# Mean nearest-neighbour distance, density and product of resistivity and mean free path of crystals that contain yttrium

VASP calculations with r2SCAN supplied the mean nearest-neighbour distance, density and product of resistivity and mean free path of the 8 crystals that contain yttrium tabulated below. The column of mean atomic masses is taken from the formulas and not from the calculations.

| crystal | mean atomic mass (u) | mean nearest-neighbour distance (Å) | density (g/cm³) | resistivity × mean free path (×10⁻¹⁶ Ω m²) |
|---|---|---|---|---|
| YC2 (I4/mmm) | 38 | 1.6784 | 4.5 | 10.53 |
| YB2 (P6/mmm) | 37 | 2.1749 | 5.0 | 12.16 |
| YSi2 (I4/mmm) | 48 | 2.4205 | 3.6 | 15.41 |
| Y2C (R-3m) | 63 | 2.4871 | 4.5 | 22.68 |
| YSi2 (P6/mmm) | 48 | 2.5948 | 4.2 | 8.00 |
| YGa2 (P6/mmm) | 76 | 2.6653 | 6.1 | 15.56 |
| YIr2 (cubic Laves) | 158 | 2.8222 | 14.6 | 25.79 |
| Y2Si (R-3m) | 69 | 2.8439 | 3.8 | 25.31 |

Between YSi2 (P6/mmm), at 8.00 ×10⁻¹⁶ Ω m², and YIr2, at 25.79 ×10⁻¹⁶ Ω m², lie all other products of resistivity and mean free path of the table. Crystals with a larger product of resistivity and mean free path tend to have a higher mean atomic mass as well. Against the trend, YB2 combines a larger product of resistivity and mean free path than YSi2 (P6/mmm) (12.16 ×10⁻¹⁶ Ω m² versus 8.00 ×10⁻¹⁶ Ω m²) with a lower mean atomic mass (37 u versus 48 u). YIr2 and Y2Si have nearly the same product of resistivity and mean free path, 25.79 ×10⁻¹⁶ Ω m² and 25.31 ×10⁻¹⁶ Ω m², but clearly different mean atomic masses, 158 u and 69 u.